Below are the substitution energy, gap between filled and empty levels and maximum atomic spin moment for 8 arsenic-doped crystals. All values were calculated with r2SCAN using VASP.

| crystal | crystal structure | defect | substitution energy (eV) | gap between filled and empty levels (eV) | max. spin moment of an atom (μB) |
|---|---|---|---|---|---|
| Cr2S3 | R-3 | As-doped, cell of 30 atoms | 2.0 | 0.33 | 2.999 |
| ZnS | P6_3mc | As-doped, cell of 48 atoms | 4.3 | 0.00 | 0.343 |
| ScIn3S6 | R3 | As-doped, cell of 30 atoms | 2.4 | 0.48 | 0.334 |
| Mg2CdSe3 | Cc | As-doped, cell of 36 atoms | 2.9 | 0.52 | 0.320 |
| In2Se3 | – | As-doped, sheet, cell of 30 atoms | 1.9 | 0.56 | 0.293 |
| Li2Se | antifluorite | As-doped, cell of 48 atoms | 3.3 | 0.00 | 0.286 |
| CdAg2SiS4 | Pmn2_1 | As-doped, cell of 32 atoms | 1.8 | 0.34 | 0.285 |
| ZnO | zinc blende | As-doped, cell of 32 atoms | 3.8 | 0.00 | 0.257 |

A higher substitution energy mostly goes with a smaller gap between filled and empty levels in this table. As-doped Mg2CdSe3 goes against this tendency. Its substitution energy is higher than that of As-doped Cr2S3 (2.9 eV against 2.0 eV), yet its gap between filled and empty levels, 0.52 eV, is larger than the 0.33 eV of As-doped Cr2S3.